I calculated the volume per atom and density of 10 crystals of space group C2/m with r2SCAN+rVV10 in VASP, and the results are in the table below. The mean atomic mass is given by the formula alone, so it is not a calculated result.

| crystal | volume per atom (Å³) | mean atomic mass (u) | density (g/cm³) |
|---|---|---|---|
| ZrTi5N6 | 9.929 | 34.6 | 5.8 |
| V2NiS4 | 14.562 | 41.3 | 4.7 |
| PtMoS4 | 18.825 | 69.9 | 6.2 |
| TaWSeS3 | 19.547 | 90.0 | 7.6 |
| PtMoSe4 | 21.403 | 101.2 | 7.8 |
| SiGe3 | 21.974 | 61.5 | 4.6 |
| TiSn2Se6 | 25.255 | 84.3 | 5.5 |
| Zr2HfSnSe8 | 25.949 | 92.6 | 5.9 |
| PtMoTe4 | 25.953 | 133.6 | 8.5 |
| InSe | 26.778 | 96.9 | 6.0 |

The volume per atom ranges from 9.929 Å³ for ZrTi5N6 to 26.778 Å³ for InSe. On the whole, the mean atomic mass tends to be higher where the volume per atom is larger. SiGe3 and TaWSeS3 go against this. The volume per atom of SiGe3 is larger (21.974 Å³ against 19.547 Å³), but its mean atomic mass is lower than that of TaWSeS3 (61.5 u against 90.0 u).